### Crystals that contain titanium: Fermi velocity and density

Set out below are the Fermi velocity and density of 8 crystals that contain titanium. Every value was calculated with the unnamed code, using HISS.

```
crystal             mean Fermi velocity (×10⁵ m/s)  density (g/cm³)
TiIr3 (Cu3Au type)                           6.207           18.576
TiTaW2 (Heusler)                             6.336           15.240
TiAlPt2 (P4/mmm)                             6.125           13.294
TiCu (P4/nmm)                                4.897            6.549
TiSn (NiAs type)                             5.542            6.317
TiGe (NiAs type)                             5.001            5.685
TiS (NiAs type)                              3.278            4.646
TiSi (NiAs type)                             7.226            4.359
```

One looks in vain here for a systematic link between the density and the Fermi velocity. Replacing one element by the one below it in the same group does not change the Fermi velocity in a consistent direction, as the series TiSi 7.226 ×10⁵ m/s, TiGe 5.001 ×10⁵ m/s, TiSn 5.542 ×10⁵ m/s shows. No crystal in the table exceeds TiSi in Fermi velocity (7.226 ×10⁵ m/s), and none falls below TiS (3.278 ×10⁵ m/s).